**The density, volume per atom and formation energy of crystals of four elements**

The table covers 18 crystals of four elements. Its columns give the density, volume per atom and formation energy, as calculated with PBEsol in VASP 6.6.1. The mean atomic mass depends only on the formula. The calculations do not affect it. These calculations do not tell whether each crystal can be made. Some are known only on paper.

| crystal | structure | density (g/cm³) | volume per atom (Å³) | mean atomic mass (u) | formation energy (eV/atom) |
|---|---|---|---|---|---|
| RbAu3PI | P3m1 | 7.5 | 30.98 | 139.04 | -0.267 |
| Cs2HgPbBr6 | P4/mmm | 5.1 | 37.30 | 115.30 | -1.266 |
| HfTa5Ge3C3 | P3m1 | 11.0 | 16.85 | 111.43 | 0.158 |
| Mn3Co2PtSb3 | P3m1 | 9.3 | 16.81 | 93.67 | -0.155 |
| Nb2ZnCdSe7 | C2 | 5.2 | 26.53 | 83.31 | -0.413 |
| Zr2Hf3NO4 | R3m | 11.4 | 11.58 | 79.59 | -2.292 |
| Ga2HgPb2O6 | R-3m | 7.7 | 16.75 | 77.31 | -1.082 |
| AlIn3As3N | P3m1 | 5.4 | 23.34 | 76.28 | -0.142 |
| Ta2Nb2CN3 | C2/m | 11.8 | 10.55 | 75.22 | -1.160 |
| Hf2TiCN2 | Imm2 | 11.2 | 11.01 | 74.15 | -1.664 |
| Ga3InAs3P | Amm2 | 5.2 | 23.35 | 72.47 | -0.260 |
| Ga5SbAs2P2 | R3m | 5.0 | 22.73 | 68.22 | -0.268 |
| VBi2AsO8 | I-4 | 7.4 | 12.59 | 55.98 | -1.721 |
| AlIn3PN3 | Pm | 5.7 | 16.15 | 55.55 | -0.185 |
| Sr2CuS2O | Immm | 4.5 | 19.76 | 53.15 | -1.653 |
| BaSr3Zr2O8 | Amm2 | 5.4 | 15.61 | 50.76 | -3.210 |
| Ca2ZrPtO6 | C2/m | 6.4 | 11.91 | 46.25 | -2.523 |
| Cr2Mo2CN3 | P-3m1 | 8.1 | 9.01 | 43.74 | -0.548 |

- The lowest density is found for Sr2CuS2O, with 4.5 g/cm³. The highest is found for Ta2Nb2CN3, with 11.8 g/cm³.
- Most crystals with a higher density show a smaller volume per atom.
- Compare HfTa5Ge3C3 and Ca2ZrPtO6. The density is 11.0 g/cm³ for HfTa5Ge3C3 and 6.4 g/cm³ for Ca2ZrPtO6. The volume per atom is 16.85 Å³ for HfTa5Ge3C3 and 11.91 Å³ for Ca2ZrPtO6. So HfTa5Ge3C3 has the higher density but the larger volume per atom.
- Although its atoms take up more room, HfTa5Ge3C3 is denser than Ca2ZrPtO6. Its atoms are heavier on average, at 111.43 u against 46.25 u. Since density is mean atomic mass over volume per atom, this explains the difference.
- RbAu3PI is another exception. Its density of 7.5 g/cm³ is higher than that of Sr2CuS2O (4.5 g/cm³), yet its volume per atom of 30.98 Å³ is larger than the 19.76 Å³ of Sr2CuS2O.
- The higher density of RbAu3PI compared with Sr2CuS2O comes from heavier atoms. The mean atomic mass is 139.04 u for RbAu3PI and 53.15 u for Sr2CuS2O. This outweighs the larger volume per atom of RbAu3PI.